Here 15 crystals that contain gallium are set out with their transverse speed of sound, shear modulus and volume per atom. None of these figures is measured: each was computed with MACE-MPA-0+D3(BJ) in MACE 0.3.16.

| crystal | structure | transverse speed of sound (km/s) | shear modulus (GPa) | volume per atom (Å³) |
|---|---|---|---|---|
| Li4GaIn3Se8 | R3m | 1.75 | 13.67 | 24.92 |
| AlGaP2Se8 | C2 | 1.76 | 13.27 | 25.41 |
| GaInSb2 | R3m | 1.91 | 20.44 | 31.72 |
| AlGa3In2Sb3As3 | Cm | 2.18 | 25.30 | 27.44 |
| GaIn3As2P2 | Amm2 | 2.26 | 25.76 | 25.80 |
| AlGa3In2As6 | C222 | 2.28 | 26.48 | 24.76 |
| Ga6SbAs5 | P3m1 | 2.46 | 32.14 | 23.84 |
| Al2Ga3InAs6 | C222 | 2.53 | 30.92 | 23.76 |
| Al3Ga2InAs4P2 | P1 | 2.95 | 36.80 | 22.73 |
| Ga6AsP5 | Cm | 3.08 | 41.29 | 20.65 |
| Al2GaInCu4O8 | P2/m | 3.13 | 55.83 | 11.33 |
| MnGa2O4 | spinel | 3.19 | 56.23 | 11.11 |
| Al5GaAs4P2 | Cm | 3.26 | 38.22 | 21.83 |
| YGaO3 | R32 | 3.34 | 62.44 | 12.25 |
| Al2GaInN4 | P-4m2 | 4.19 | 90.95 | 11.78 |

No crystal in the table exceeds the transverse speed of sound of Al2GaInN4, which is 4.19 km/s, and none falls below that of Li4GaIn3Se8, which is 1.75 km/s. Crystals with a higher transverse speed of sound tend, on the whole, to have a higher shear modulus as well. Compare Al5GaAs4P2 with Al2GaInCu4O8. The transverse speed of sound of Al5GaAs4P2 is higher (3.26 km/s against 3.13 km/s), while its shear modulus is lower (38.22 GPa against 55.83 GPa). The 3 crystals that contain oxygen have a mean transverse speed of sound of 3.22 km/s, while the others average 2.55 km/s.